We calculated the volume per atom, Debye temperature, density and formation energy of 16 crystals that contain magnesium with PET-MAD-S 1.6, running the calculations in UPET 0.3.1. The table gathers the results.

\begin{tabular}{lrrrr}
\hline
crystal & volume per atom (Å³) & elastic Debye temperature (K) & density (g/cm³) & formation energy (eV/atom) \\
\hline
MgBe7C4 (P-43m) & 7.5 & 1239.78 & 2.48 & -0.1004 \\
Mg8SiGe3 (Pm-3m) & 21.4 & 478.56 & 2.85 & -0.3196 \\
Mg5Al2 (C2/m) & 21.1 & 425.17 & 1.97 & 0.0084 \\
Mg6Al3BS12 (Pm) & 20.0 & 406.15 & 2.35 & -1.4086 \\
MgSe (rock salt) & 20.5 & 402.28 & 4.18 & -1.4698 \\
Y3MgN (Pm-3m) & 23.1 & 399.69 & 4.39 & -0.8579 \\
MgHfSi (P6\_3/mmc) & 17.5 & 374.59 & 7.29 & -0.2403 \\
MgZn3HgS5 (R3m) & 21.4 & 281.99 & 4.51 & -0.9659 \\
Mg6Se5S (Cm) & 25.7 & 270.46 & 3.08 & -1.5061 \\
MgSe (wurtzite) & 26.4 & 258.26 & 3.25 & -1.4748 \\
MgSnPbSe3 (P3m1) & 25.8 & 232.15 & 6.29 & -0.8184 \\
MgSn2Sb2 (R-3m) & 28.5 & 215.28 & 5.89 & -0.1182 \\
MgHgS2 (P3m1) & 24.4 & 211.17 & 4.91 & -0.9424 \\
Mg3Zn5Te8 (Pmm2) & 30.4 & 206.76 & 4.86 & -0.7662 \\
Mg2Cd4Te5S (Cm) & 32.6 & 179.57 & 4.95 & -0.8050 \\
MgHg4Te3Se2 (I-4m2) & 32.4 & 143.45 & 7.01 & -0.4563 \\
\hline
\end{tabular}

Sort the rows by Debye temperature and the volume per atom mostly drops as you go, so a higher Debye temperature usually means a smaller volume per atom. Not every pair follows this rule. Mg8SiGe3 has a higher Debye temperature than MgHfSi (478.56 K against 374.59 K), yet its volume per atom is larger: 21.4 Å³ against 17.5 Å³.

A second case worth looking at involves MgSe (wurtzite) and MgHgS2. Here MgSe (wurtzite) has the higher Debye temperature, with 258.26 K against 211.17 K for MgHgS2. Its volume per atom, however, is larger, at 26.4 Å³ compared with 24.4 Å³ for MgHgS2. Of all the crystals listed, MgBe7C4 has the highest Debye temperature and MgHg4Te3Se2 the lowest Debye temperature, with 1239.78 K and 143.45 K.